The band gap and net spin moment per atom shown here for 6 crystals of space group C2/m were not measured but calculated, with TPSS as implemented in VASP 6.6.1. Structural relaxation had been carried out separately, with PBE, prior to these calculations. The mean atomic mass required no calculation of the crystal and was obtained from the formula alone.

| crystal | band gap (eV) | mean atomic mass (u) | net moment per atom (μB) |
|---|---|---|---|
| Ti4CrWN6 | 0.00 | 42.61 | 0.17 |
| FeCo | 0.00 | 57.39 | 2.20 |
| MnCo | 0.00 | 56.94 | 1.94 |
| MnSnS2 | 0.24 | 59.44 | 0.00 |
| MnPtS2 | 0.29 | 78.53 | 0.00 |
| MnPbS2 | 0.50 | 81.56 | 0.00 |

The 3 crystals that contain sulfur had a mean net spin moment per atom of 0.00 μB, against 1.44 μB for the others. On the whole, the band gap decreased as the net spin moment per atom increased, so that crystals with a larger net spin moment per atom mostly had a smaller band gap.